### Computed electron affinity and ionisation energy of films with (11-20) faces

What follows is a table of 9 films with (11-20) faces with their electron affinity and ionisation energy. None of the values is measured. All were calculated at the r2SCAN level using VASP 6.6.1. The geometry of each crystal comes from an earlier relaxation with PBEsol.

| crystal | crystal structure | film | electron affinity (eV) | ionisation energy (eV) |
|---|---|---|---|---|
| Ca2N(11-20) | R-3m | 7.1 Å | 2.1 | 2.2 |
| Ti2Pt2SiGe(11-20) | R3m | 4.2 Å | 4.2 | 4.2 |
| KBiS2(11-20) | – | 10 Å, K at the surface | 3.0 | 4.5 |
| In3SbPN(11-20) | P3m1 | 8.1 Å | 4.5 | 4.7 |
| GaInSbN(11-20) | P3m1 | 5.8 Å | 4.6 | 4.8 |
| Pb2TeS(11-20) | R-3m | 8.7 Å | 3.5 | 4.9 |
| Si2GeC(11-20) | P3m1 | 3.4 Å | 4.3 | 5.0 |
| Ga2InP3(11-20) | P3m1 | 7.9 Å | 4.0 | 5.5 |
| AlAs(11-20) | wurtzite | 10.0 Å | 3.8 | 5.7 |

If we set the ionisation energy against the electron affinity, no clear pattern emerges for these crystals. The highest ionisation energy in the table belongs to AlAs(11-20), at 5.7 eV, and the lowest to Ca2N(11-20), at 2.2 eV. The 3 crystals that contain nitrogen have a mean ionisation energy of 3.9 eV, the others one of 5.0 eV.